**Results for films with (11-20) faces: surface energy and mean nearest-neighbour distance**

We calculated the surface energy and mean nearest-neighbour distance of 10 films with (11-20) faces with PET-OMat-S, using UPET, and collected the results in this table.

```
crystal             crystal structure    film  surface energy (J/m²)  mean nearest-neighbour distance (Å)
TiIn(11-20)                   WC type   9.3 Å                    1.0                               2.8173
Li2Zn(11-20)                      R3m   7.1 Å                    0.5                               2.6551
CdS(11-20)                   wurtzite  12.4 Å                    0.3                               2.5236
FeCo2(11-20)                    P-3m1   6.2 Å                    2.5                               2.4019
ZnCo(11-20)                   WC type   5.1 Å                    1.4                               2.3904
Sr2N(11-20)                      R-3m   7.6 Å                    0.4                               2.3888
GaInS3(11-20)                     R3c   6.4 Å                    0.2                               2.3398
Cu3Ag2BrCl4(11-20)                R3m   5.9 Å                    0.0                               2.3213
LaAlO3(11-20)                    R-3c   8.0 Å                    1.1                               1.9757
ZnSiN2(11-20)                     R3m   7.7 Å                    1.1                               1.7724
```

The mean nearest-neighbour distance doesn't follow the surface energy in any obvious pattern across this table. FeCo2(11-20) comes out on top for surface energy with 2.5 J/m², while Cu3Ag2BrCl4(11-20) sits at the bottom with 0.0 J/m².